For 11 films that contain zinc, the electron affinity and ionisation energy were calculated with AM05 using SIESTA. The results are collected in the following table.

| crystal | crystal structure | film | electron affinity (eV) | ionisation energy (eV) |
|---|---|---|---|---|
| ZnP2(001) | – | 14 Å, P at the surface | 3.19 | 4.8 |
| ZnCl2(110) | I-42d | 10.3 Å | 3.75 | 7.5 |
| ZnTe(11-20) | wurtzite | 10.7 Å | 3.06 | 5.2 |
| Zn3SbP5(001) | – | 14 Å, Sb at the surface | 2.78 | 4.1 |
| ZnO(10-10) | – | 8 Å, O at the surface | 4.67 | 5.9 |
| BaZn2As2(101) | I4/mmm | 3.9 Å | 2.93 | 3.7 |
| ZnHgS2(11-20) | R3m | 5.9 Å | 3.72 | 5.6 |
| Zn3AsP5(001) | – | 14 Å, As at the surface | 3.04 | 4.5 |
| MgZn3O4(010) | Amm2 | 7.8 Å | 5.21 | 5.3 |
| Ta2ZnO6(001) | P4_2/mnm | 18.3 Å | 4.55 | 6.9 |
| MgZnSe2(11-20) | P3m1 | 8.2 Å | 3.55 | 6.1 |

No crystal in the table exceeds the electron affinity of MgZn3O4(010), which is 5.21 eV, and none falls below that of Zn3SbP5(001), which is 2.78 eV. As a rule, the crystals whose ionisation energy is higher are also those whose electron affinity is larger. The tendency is not without exceptions. One departure from the trend concerns ZnCl2(110) and MgZn3O4(010). With an ionisation energy of 7.5 eV, ZnCl2(110) lies above MgZn3O4(010) at 5.3 eV, but its electron affinity, 3.75 eV, is smaller than that of MgZn3O4(010), 5.21 eV. Dividing the table into the 3 crystals that contain oxygen and the remainder gives mean electron affinities of 4.81 eV and 3.25 eV, respectively. ZnTe(11-20) and MgZn3O4(010) differ little in ionisation energy, with 5.2 eV and 5.3 eV respectively, but considerably in electron affinity, with 3.06 eV and 5.21 eV.